The table below lists the maximum atomic spin moment and gap between filled and empty levels of 8 point defects in crystals that contain chlorine, all calculated with PBEsol in CP2K. Before these calculations, all structures had been relaxed with r2SCAN.

<table>
<tr><th>crystal</th><th>crystal structure</th><th>defect</th><th>max. spin moment of an atom (μB)</th><th>gap between filled and empty levels (eV)</th></tr>
<tr><td>CdHClO</td><td>P6_3mc</td><td>S-doped, cell of 32 atoms</td><td>0.717</td><td>0.000</td></tr>
<tr><td>Cs2PtCl3F3</td><td>Fmm2</td><td>Cl vacancy (site 2 of 2), cell of 35 atoms</td><td>0.670</td><td>1.105</td></tr>
<tr><td>K2BrCl</td><td>R-3m</td><td>O-doped, cell of 28 atoms</td><td>0.999</td><td>0.784</td></tr>
<tr><td>LiNbCl6</td><td>R-3</td><td>W-doped, cell of 32 atoms</td><td>0.778</td><td>0.000</td></tr>
<tr><td>KFeCl4</td><td>P2_1/c</td><td>Se-doped, cell of 24 atoms</td><td>3.902</td><td>0.289</td></tr>
<tr><td>K2PdCl4</td><td>P4/mmm</td><td>Cl vacancy, cell of 27 atoms</td><td>0.663</td><td>0.402</td></tr>
<tr><td>YClO</td><td>P4/nmm</td><td>Zr-doped, cell of 24 atoms</td><td>0.959</td><td>0.400</td></tr>
<tr><td>K2PtCl4</td><td>P4/mmm</td><td>Sb-doped, cell of 28 atoms</td><td>0.876</td><td>0.716</td></tr>
</table>

The Cl vacancy in Cs2PtCl3F3 and the Cl vacancy in K2PdCl4 are close in maximum atomic spin moment (0.670 μB compared with 0.663 μB) while their gap between filled and empty levels values, 1.105 eV and 0.402 eV, are well apart. In this table the maximum atomic spin moment and the gap between filled and empty levels show no clear relation to each other.